Single layers that contain chlorine, band gap and net spin moment per atom

The table lists band gap and net spin moment per atom for 15 single layers that contain chlorine, all calculated with PBE in GPAW. These calculations use geometries relaxed earlier with PBEsol.

```
crystal     band gap (eV)  net moment per atom (μB)
Fe2AsCl               0.0                     1.162
FeICl                 0.0                     1.331
VCrCl6                0.0                     0.625
VSbP2Cl2              0.0                     0.252
Fe2BiCl               0.0                     1.265
VSbAs2Cl2             0.0                     0.287
CoICl                 0.0                     0.871
MgCuCl4               0.0                     0.167
CrClO                 0.8                     1.000
MnICl                 1.0                     1.667
NiCl2O8               1.7                     0.182
MnCdBr3Cl             1.7                     0.833
MnCdBr2Cl2            1.9                     0.833
CrCl3                 1.9                     0.750
MnCdCl4               1.9                     0.833
```

Plotted against the band gap, the net spin moment per atom would show no clear pattern for these entries.